I used the unnamed code with HSE06 to calculate the minimum direct gaps of 10 crystals of space group I-42d. The table collects the results. All calculations start from structures that I relaxed earlier with r2SCAN. The mean atomic mass in the table is not a calculated result. It follows from the formula.

| crystal | minimum direct gap (eV) | mean atomic mass (u) |
|---|---|---|
| Sc2GeTe | 1.024 | 73 |
| Cd2SeS | 1.753 | 84 |
| Zn2TeSe | 2.219 | 84 |
| AgGaS2 | 2.253 | 60 |
| AlCuSe2 | 2.286 | 62 |
| Zn2SeS | 2.838 | 60 |
| LiInS2 | 3.275 | 46 |
| LiAlSe2 | 3.966 | 48 |
| LiGaS2 | 4.220 | 35 |
| LiAlO2 | 7.147 | 16 |

The minimum direct gap of LiAlO2, 7.147 eV, is the largest in the table, and that of Sc2GeTe, 1.024 eV, is the smallest. As a rule, the minimum direct gap falls as the mean atomic mass rises in this table, though not in every case. The tendency does not hold for Zn2TeSe and Sc2GeTe. The mean atomic mass of Zn2TeSe is higher (84 u against 73 u), but its minimum direct gap (2.219 eV) is larger than that of Sc2GeTe (1.024 eV).